### Density and bulk modulus calculated for crystals of two elements

The following table gives the density and bulk modulus of 8 crystals of two elements, as calculated in Quantum ESPRESSO 7.5 with PBEsol.

\begin{tabular}{lrrr}
\hline
crystal & structure & density (g/cm³) & bulk modulus (GPa) \\
\hline
LiF & wurtzite & 2.158 & 54 \\
TiAl2 & fluorite & 2.913 & 76 \\
LiCu & P4/mmm & 4.790 & 64 \\
ZrC & zinc blende & 5.343 & 153 \\
Ti3Sn & Cu3Au type & 6.271 & 125 \\
Cu3N & ReO3 type & 6.368 & 136 \\
Be5Pt & F-43m & 7.609 & 175 \\
Pd3Rh & Cu3Au type & 12.240 & 228 \\
\hline
\end{tabular}

The density ranges from 2.158 g/cm³ for LiF to 12.240 g/cm³ for Pd3Rh. The bulk modulus and the density mostly move in the same direction. A crystal with a higher bulk modulus usually also has a higher density. Comparing TiAl2 with LiCu shows an exception. The bulk modulus of TiAl2 is higher (76 GPa against 64 GPa), while its density is lower (2.913 g/cm³ against 4.790 g/cm³).